Lattice parameter c and lattice parameter b of crystals of space group Cmm2 that contain arsenic: calculated values

Below are calculated values of lattice parameter c and lattice parameter b for 6 crystals of space group Cmm2 that contain arsenic. All calculations used PET-OMat-S in UPET.

```
crystal,c (Å),b (Å)
NaSc3HgSb2As2,6.488,9.4278
Cu3AsSe2S2,5.490,7.7306
Al2In2Sb3As,6.314,8.9420
Al2Ga2SbAs3,5.858,8.3105
Y3ZnTlAs2P2,6.568,9.4727
Cu2AuAsSe2S2,5.525,7.9910
```

The extremes of lattice parameter b are 9.4727 Å for Y3ZnTlAs2P2 and 7.7306 Å for Cu3AsSe2S2. Every crystal holds the same rank in lattice parameter b as in lattice parameter c.